Computed density of states near the Fermi level and degree of spin polarisation near the Fermi level of crystals that contain tellurium

We calculated the density of states near the Fermi level and degree of spin polarisation near the Fermi level of 6 crystals that contain tellurium with PW91. The calculations were run in FLEUR MaX-R8.1, and the results are collected in the table below. Before these calculations, the structures had been relaxed with another method, PBEsol. The mean atomic mass is given from the formula of each crystal. No calculation of the structure enters it.

```
crystal	structure	mean atomic mass (u)	DOS within 0.2 eV of the Fermi level (states/eV per atom)	degree of spin polarisation (%)
Zr2FeBiTe2	P-4m2	117	0.77	11.9
VTe2	CdI2 type	102	0.69	0.2
V3Te4	C2/m	95	0.72	15.6
MnTe	NiAs type	91	0.97	32.9
Mn2TeSe	P-4m2	79	0.51	36.9
Mn2TeS	P3m1	67	0.66	58.5
```

Among these crystals the degree of spin polarisation near the Fermi level is highest for Mn2TeS and lowest for VTe2, with values of 58.5 % and 0.2 %. As a rule, crystals with a higher degree of spin polarisation near the Fermi level have a lower mean atomic mass, though the tendency is not strict.

Compare Zr2FeBiTe2 with VTe2: the degree of spin polarisation near the Fermi level of Zr2FeBiTe2 is higher (11.9 % against 0.2 %), while its mean atomic mass is higher (117 u against 102 u). This runs against the tendency. A mean degree of spin polarisation near the Fermi level of 42.8 % is found for the 3 crystals that contain manganese, against 9.2 % for all other crystals in the table.